We calculated the density, lattice parameter a and formation energy of 9 crystals with the half-Heusler structure with MACE-MPA-0, using MACE 0.3.16, and collect the results here. The column with the mean atomic mass needs no calculation, since it follows from the formula.

<table>
<tr><th>crystal</th><th>density (g/cm³)</th><th>a (Å)</th><th>formation energy (eV/atom)</th><th>mean atomic mass (u)</th></tr>
<tr><td>NiCuPt</td><td>11.74</td><td>5.6411</td><td>0.36</td><td>105.8</td></tr>
<tr><td>TiCuPt</td><td>10.40</td><td>5.8071</td><td>−0.15</td><td>102.2</td></tr>
<tr><td>ZrIrAs</td><td>10.30</td><td>6.1363</td><td>−0.87</td><td>119.5</td></tr>
<tr><td>ScAlAu</td><td>7.01</td><td>6.3387</td><td>−0.59</td><td>89.6</td></tr>
<tr><td>CoNiSi</td><td>6.17</td><td>5.3927</td><td>−0.04</td><td>48.6</td></tr>
<tr><td>ScNiAs</td><td>6.02</td><td>5.8198</td><td>−0.98</td><td>59.5</td></tr>
<tr><td>MgNiSb</td><td>5.98</td><td>6.1056</td><td>−0.42</td><td>68.3</td></tr>
<tr><td>TiFeP</td><td>5.42</td><td>5.4837</td><td>−0.66</td><td>44.9</td></tr>
<tr><td>AlGaC</td><td>4.52</td><td>5.4274</td><td>0.83</td><td>36.2</td></tr>
</table>

In this table, NiCuPt has the highest density, at 11.74 g/cm³, and AlGaC the lowest, at 4.52 g/cm³. The density and the mean atomic mass tend to move in the same direction here, so crystals with a higher density generally have a higher mean atomic mass.

One exception is CoNiSi, with a density of 6.17 g/cm³ and a mean atomic mass of 48.6 u, compared with MgNiSb, with a density of 5.98 g/cm³ and a mean atomic mass of 68.3 u. Its density is higher, but its mean atomic mass is lower. The atoms of MgNiSb are heavier, yet it is the less dense of the two. The reason is that they take up more room: 19.0 Å³ per atom against 13.1 Å³ for CoNiSi.